Calculated values of mean nearest-neighbour distance and surface energy across films with (001) faces that contain nitrogen

Using PET-OMat-S as implemented in UPET, we computed the mean nearest-neighbour distance and surface energy of 15 films with (001) faces that contain nitrogen. The table below summarizes these values.

| crystal | crystal structure | film | mean nearest-neighbour distance (Å) | surface energy (J/m²) |
|---|---|---|---|---|
| ScBN2(001) | C2/m | 4.9 Å | 1.665 | 0.4 |
| HfVN2(001) | Pmmn | 15.3 Å | 2.128 | 1.8 |
| TiN(001) | rock salt | 6.4 Å | 2.073 | 1.1 |
| Zr2N(001) | rutile | 8.2 Å | 2.167 | 2.0 |
| Ti2N(001) | rutile | 6.0 Å | 1.985 | 2.5 |
| Ta4N5(001) | I4/m | 4.3 Å | 2.121 | 1.2 |
| Ta3N5(001) | Cmcm | 10.2 Å | 1.960 | 1.6 |
| ZrHfN2(001) | I4_1/amd | 9.0 Å | 2.208 | 1.2 |
| HfN(001) | rock salt | 6.8 Å | 2.230 | 1.1 |
| Zr2HfN3(001) | I4/mmm | 6.8 Å | 2.242 | 1.2 |
| ZrN(001) | rock salt | 6.9 Å | 2.249 | 1.2 |
| Nb2VCN2(001) | I4/mmm | 13.4 Å | 2.106 | 0.3 |
| Ti2NbN3(001) | I4/mmm | 12.9 Å | 2.103 | 1.2 |
| AlN(001) | rock salt | 4.0 Å | 2.036 | 1.3 |
| Sc2AlN3(001) | Cmcm | 8.7 Å | 2.085 | 1.0 |

Of all the entries, ZrN(001) reaches the largest mean nearest-neighbour distance, 2.249 Å, whereas ScBN2(001) shows the smallest, 1.665 Å. Across these crystals, knowing the surface energy says little about the mean nearest-neighbour distance.